Computed maximum gap near the Fermi level and defect formation energy for point defects in crystals that contain silver

Using Quantum ESPRESSO 7.5 at the PBE level, I obtained the maximum gap near the Fermi level and defect formation energy for 9 point defects in crystals that contain silver, as tabulated below.

<table>
<tr><th>crystal</th><th>crystal structure</th><th>defect</th><th>max. gap near the Fermi level (eV)</th><th>defect formation energy (eV)</th></tr>
<tr><td>La3AgGeS7</td><td>P6_3</td><td>Ag-on-S antisite (site 2 of 3), cell of 24 atoms</td><td>1.363</td><td>3.781</td></tr>
<tr><td>AgBr</td><td>rock salt</td><td>Br interstitial, cell of 33 atoms</td><td>0.822</td><td>1.835</td></tr>
<tr><td>TaAgO3</td><td>R-3c</td><td>Ta-on-Ag antisite, cell of 30 atoms</td><td>0.873</td><td>0.450</td></tr>
<tr><td>GaAgO2</td><td>P6_3/mmc</td><td>Ga interstitial, cell of 33 atoms</td><td>0.649</td><td>2.372</td></tr>
<tr><td>Ag3IBr2</td><td>P-3m1</td><td>I vacancy, cell of 23 atoms</td><td>0.590</td><td>2.207</td></tr>
<tr><td>Ag3SbS3</td><td>R3c</td><td>Sb vacancy, cell of 27 atoms</td><td>1.168</td><td>2.912</td></tr>
<tr><td>NaLiAg2O2</td><td>C2/c</td><td>Li vacancy, cell of 23 atoms</td><td>1.256</td><td>3.583</td></tr>
<tr><td>LiTaNbAgO6</td><td>C2</td><td>Nb interstitial, cell of 31 atoms</td><td>1.186</td><td>1.931</td></tr>
<tr><td>Li2Al3AgO6</td><td>C2/m</td><td>O vacancy (site 3 of 3), cell of 35 atoms</td><td>1.451</td><td>6.474</td></tr>
</table>

In terms of defect formation energy, the O vacancy in Li2Al3AgO6 (6.474 eV) and the Ta-on-Ag antisite in TaAgO3 (0.450 eV) mark the two ends of the set. As a rule, though not without exceptions, the crystals with a larger maximum gap near the Fermi level are also those whose defect formation energy is higher. An exception: the Ta-on-Ag antisite in TaAgO3 has a larger maximum gap near the Fermi level than the I vacancy in Ag3IBr2 (0.873 eV against 0.590 eV), yet its defect formation energy of 0.450 eV is lower than the 2.207 eV of the I vacancy in Ag3IBr2. Among the crystals, 3 contain lithium. Their mean defect formation energy is 3.996 eV, compared with 2.260 eV for the others. Defect energies are given for neutral defects, with atoms exchanged with the pure elements.